Calculations with PBE in VASP have given us the band gaps of 12 crystals of space group P1 that contain carbon, which are set out in the table below. Unlike the other columns, the mean atomic mass was not calculated but taken from the formula of each crystal.

```
crystal    mean atomic mass (u)  band gap (eV)
Si15C7                    22.97           0.00
Si5Pb11C4                123.38           0.37
Si4Sn15C                  95.25           0.00
WC                        97.93           0.00
SiHC                      13.70           1.36
Al7C6N7                   17.95           0.59
SiC7                      14.02           1.43
H4C6NClO2                 11.25           3.25
Zr2SiC2                   46.91           0.00
Si32C                     27.60           0.15
MgSi6C6                   20.38           0.00
Si5C19                    15.36           1.13
```

The table suggests that a larger band gap goes, more often than not, with a lower mean atomic mass. This tendency does not hold everywhere. Si5Pb11C4 has a larger band gap than Si15C7 (0.37 eV against 0.00 eV), yet its mean atomic mass of 123.38 u is higher than the 22.97 u of Si15C7.